Computed mean nearest-neighbour distance and formation energy across crystals that contain germanium

I run LDA calculations in CP2K 2026.2 for 12 crystals that contain germanium, and the table shows the resulting mean nearest-neighbour distance and formation energy. The column with the mean atomic mass needs no calculation beyond the formula.

\begin{tabular}{lrrrr}
\hline
crystal & structure & mean nearest-neighbour distance (Å) & mean atomic mass (u) & formation energy (eV/atom) \\
\hline
Ge2Sn & P6/mmm & 2.8835 & 87.99 & 0.31 \\
Si8Ge5C & R3m & 2.2674 & 42.85 & 0.20 \\
InGe2BiTe5 & P-3m1 & 2.9110 & 123.01 & -0.15 \\
Ge4TeS3 & R-3m & 2.6980 & 64.29 & -0.24 \\
YInGe2Te5 & P3m1 & 2.9071 & 109.67 & -0.49 \\
Zn3Si2GeN6 & C2/m & 1.9739 & 34.08 & -0.52 \\
ScGaGeTe4 & R3m & 2.7812 & 99.67 & -0.53 \\
ZrSiGe & F222 & 2.6650 & 63.98 & -0.61 \\
Mg3ZnSi2Ge2N8 & P1 & 1.8363 & 28.24 & -1.12 \\
CdGeBr2O2 & Pmm2 & 2.1652 & 62.81 & -1.21 \\
Sc2GeS4 & I-4m2 & 2.5106 & 41.54 & -1.56 \\
GeSnO4 & I4\_1md & 1.8911 & 42.56 & -1.89 \\
\hline
\end{tabular}

The mean atomic mass and the mean nearest-neighbour distance mostly go together. A higher mean atomic mass usually comes with a larger mean nearest-neighbour distance. Compare CdGeBr2O2 with Sc2GeS4. The mean atomic mass is 62.81 u for CdGeBr2O2 and 41.54 u for Sc2GeS4. The mean nearest-neighbour distance is 2.1652 Å and 2.5106 Å. So CdGeBr2O2 has the higher mean atomic mass and yet the smaller mean nearest-neighbour distance. InGe2BiTe5 has the largest mean nearest-neighbour distance in the table, 2.9110 Å, and Mg3ZnSi2Ge2N8 the smallest, 1.8363 Å.